The table lists the Fermi velocity and density of states at the Fermi level of 10 crystals that contain copper, calculated with PBEsol in Quantum ESPRESSO 7.5. The mean atomic mass is not a calculated result. It follows directly from the chemical formula.

| crystal | structure | mean atomic mass (u) | mean Fermi velocity (×10⁵ m/s) | DOS at the Fermi level (states/eV per atom) |
|---|---|---|---|---|
| CuIrMo2 | Pmm2 | 112 | 3.96 | 0.69 |
| AlCuIr | P3m1 | 94 | 5.58 | 0.40 |
| TaAl2Cu | I-4m2 | 75 | 3.57 | 0.73 |
| AlCuRh | P3m1 | 64 | 5.43 | 0.45 |
| Fe2CoCu | Pmmm | 59 | 3.03 | 0.88 |
| TiCoCu2 | P4mm | 58 | 3.38 | 0.47 |
| AlCoCu | P3m1 | 50 | 2.54 | 0.85 |
| ZnCuO2 | P4/mmm | 40 | 4.74 | 0.36 |
| CuO | wurtzite | 40 | 2.43 | 1.14 |
| CuO | rock salt | 40 | 4.78 | 0.71 |

The density of states at the Fermi level is highest for CuO (wurtzite) (1.14 states/eV per atom) and lowest for ZnCuO2 (0.36 states/eV per atom). Sorted by Fermi velocity, the crystals fall roughly into the reverse order by density of states at the Fermi level. A higher Fermi velocity usually comes with a lower density of states at the Fermi level. The tendency does not hold for AlCuRh and ZnCuO2. The Fermi velocity of AlCuRh, 5.43 ×10⁵ m/s, is higher than that of ZnCuO2, 4.74 ×10⁵ m/s, but its density of states at the Fermi level, 0.45 states/eV per atom, is higher than the 0.36 states/eV per atom of ZnCuO2. The tendency is also broken by CuO (rock salt) and TiCoCu2. Although the Fermi velocity of CuO (rock salt) is higher, at 4.78 ×10⁵ m/s against 3.38 ×10⁵ m/s, its density of states at the Fermi level of 0.71 states/eV per atom is higher than the 0.47 states/eV per atom of TiCoCu2. With Fermi velocities of 4.74 ×10⁵ m/s and 4.78 ×10⁵ m/s, ZnCuO2 and CuO (rock salt) are almost equal in Fermi velocity. Their densities of states at the Fermi level, 0.36 states/eV per atom and 0.71 states/eV per atom, are not.